The values in the table were not taken from experiment but calculated with MACE-MPA-0 in MACE 0.3.16: they gave the formation energy, bulk modulus and mean nearest-neighbour distance of 11 crystals that contain vanadium. Calculations of this kind did not show whether all of these crystals can be made, and some of them exist only on paper.

| crystal | structure | formation energy (eV/atom) | bulk modulus (GPa) | mean nearest-neighbour distance (Å) |
|---|---|---|---|---|
| TaVC2 | P-6 | -0.08 | 234.18 | 2.06 |
| V6Mo | R-3 | -0.04 | 192.97 | 2.56 |
| Ta5V5N12 | P321 | -1.06 | 214.44 | 2.05 |
| VMoAs2 | P-6m2 | -0.16 | 140.94 | 2.52 |
| Zr2VRu3Si3 | Amm2 | -0.81 | 206.37 | 2.53 |
| HfTiVN3 | P3m1 | -1.54 | 244.52 | 2.13 |
| Ta2VCN2 | Amm2 | -0.70 | 266.51 | 2.00 |
| V2Zn5Al | C222 | 0.04 | 105.09 | 2.64 |
| ScVSi2 | Pmma | -0.44 | 108.95 | 2.61 |
| VCrS4 | P222_1 | -0.50 | 18.16 | 2.19 |
| Ta3V3AsP5 | Cm | -0.76 | 192.10 | 2.44 |

Reading down the column, we found the highest bulk modulus for Ta2VCN2 (266.51 GPa) and the lowest bulk modulus for VCrS4 (18.16 GPa). When the crystals were compared by mean nearest-neighbour distance and by bulk modulus, a larger mean nearest-neighbour distance was mostly matched by a lower bulk modulus.

One exception was V6Mo. Its mean nearest-neighbour distance of 2.56 Å was larger than the 2.19 Å of VCrS4, but its bulk modulus of 192.97 GPa was higher than the 18.16 GPa of VCrS4. We also recorded an exception for Zr2VRu3Si3 against Ta3V3AsP5. With mean nearest-neighbour distance values of 2.53 Å and 2.44 Å, Zr2VRu3Si3 was the one with the larger mean nearest-neighbour distance, but its bulk modulus (206.37 GPa) was higher than that of Ta3V3AsP5 (192.10 GPa). For the 3 entries that contain nitrogen, the mean bulk modulus came to 241.82 GPa, whereas the other entries gave 149.84 GPa.